Calculated band gap, ionisation energy and electron affinity for films that contain cadmium

We ran PBEsol calculations in VASP on 9 films that contain cadmium, and the table shows the resulting band gap, ionisation energy and electron affinity. Before these calculations, all structures were relaxed with PBE.

| crystal | crystal structure | film | band gap (eV) | ionisation energy (eV) | electron affinity (eV) |
|---|---|---|---|---|---|
| CdSb(010) | Pbca | 8.4 Å | 0.6 | 4.5 | 3.95 |
| BaCd2TeC(11-20) | P3m1 | 6.6 Å | 0.7 | 4.2 | 3.49 |
| Mg3Zn4Cd2O9(010) | – | 15 Å, Cd at the surface | 0.8 | 5.4 | 4.55 |
| CdHgSeS(11-20) | – | 9 Å, S at the surface | 1.1 | 5.8 | 4.67 |
| Cd2TeSe(11-20) | P3m1 | 11.3 Å | 1.2 | 5.5 | 4.31 |
| Cd3TeSeS(100) | Imm2 | 4.4 Å | 1.6 | 5.4 | 3.85 |
| CdS(10-10) | P6_3mc | 3.6 Å | 1.8 | 5.8 | 4.03 |
| CdZnS2(11-20) | R3m | 4.0 Å | 2.4 | 6.1 | 3.75 |
| CdF2(110) | fluorite | 5.8 Å | 2.6 | 7.2 | 4.63 |

The ionisation energy and the band gap broadly move together here, with a higher ionisation energy typically paired with a larger band gap. The tendency does not hold for CdHgSeS(11-20) and Cd3TeSeS(100). Although the ionisation energy of CdHgSeS(11-20) is higher (5.8 eV against 5.4 eV), its band gap is smaller than that of Cd3TeSeS(100) (1.1 eV against 1.6 eV).